## Computed band gaps of crystals that contain gallium

This table holds band gaps of 8 crystals that contain gallium. None of it is measured. I calculated everything with r2SCAN in GPAW. Structural relaxation was done separately, with PBEsol. The mean atomic mass is not a calculated result. It follows from the formula.

| crystal | structure | mean atomic mass (u) | band gap (eV) |
|---|---|---|---|
| AlGaS3 | Pmn2_1 | 38.6 | 1.99 |
| GaRu3Ge2 | P6/mmm | 86.4 | 0.00 |
| GaIn2Sb2As | Imm2 | 103.0 | 0.00 |
| GaInP2 | R3m | 61.6 | 1.15 |
| AlGa2As2P | C2 | 57.9 | 1.75 |
| GaInB2N4 | P2/m | 32.8 | 1.98 |
| Sc3GaO6 | R3 | 30.1 | 4.92 |
| Ga2InP3 | Imm2 | 57.9 | 1.80 |

Crystals with a larger band gap mostly have a lower mean atomic mass. One exception: AlGaS3 has a larger band gap than GaInB2N4, 1.99 eV against 1.98 eV, but its mean atomic mass is higher, 38.6 u against 32.8 u.